For 7 crystals that contain scandium, the table gives the elastic constant C44, elastic constant C13 and formation energy as calculated with AM05. The calculations were run in SIESTA 5.4.2.

| crystal | structure | C44 (GPa) | C13 (GPa) | formation energy (eV/atom) |
|---|---|---|---|---|
| ScAlN2 | R-3m | 151.8 | 91.82 | -1.78 |
| Sc2SeO2 | I4/mmm | 5.7 | 37.04 | -3.00 |
| Rb2ScInSe4 | I-42m | 8.8 | 7.66 | -1.27 |
| ScAlN2 | P4/mmm | 205.2 | 130.00 | -1.64 |
| Ba2ScTaO6 | P4/mmm | 94.9 | 81.39 | -3.36 |
| Sc2GaInO6 | R-3 | 51.8 | 71.36 | -2.55 |
| KMgScN2 | P-4m2 | 4.0 | 11.05 | -0.96 |

At 130.00 GPa, the elastic constant C13 of ScAlN2 (P4/mmm) is the highest in this set, while Rb2ScInSe4 has the lowest elastic constant C13, 7.66 GPa. Across most of the table, the crystals with a higher elastic constant C13 are also the ones with a higher elastic constant C44. One exception is Sc2SeO2 compared with Rb2ScInSe4: its elastic constant C13 is higher, 37.04 GPa against 7.66 GPa, but its elastic constant C44 of 5.7 GPa is lower than the 8.8 GPa of Rb2ScInSe4. Calculations of this kind do not show whether all of these crystals can be made, and some of them exist only on paper.